For 8 single layers that contain tellurium, the band gap and electron affinity were calculated with HSE06, using VASP, and the results are collected in the following table. The crystal structures had been relaxed with LDA before these calculations were made.

```
crystal    band gap (eV)  electron affinity (eV)
WMoTe4             1.729                    3.38
Bi2TeSe2           1.723                    4.54
Sc2TeSe2           1.706                    4.26
Bi2Te3             1.489                    4.18
Bi3SbTe6           1.325                    4.19
BiSbTeSe2          1.323                    4.54
Sb2Te3             1.023                    4.02
CrGeTe3            0.957                    4.19
```

The band gap and the electron affinity appear to vary independently of each other in this set. At one end of the range lies WMoTe4, whose band gap of 1.729 eV is the largest in the table. At the other end lies CrGeTe3, with 0.957 eV.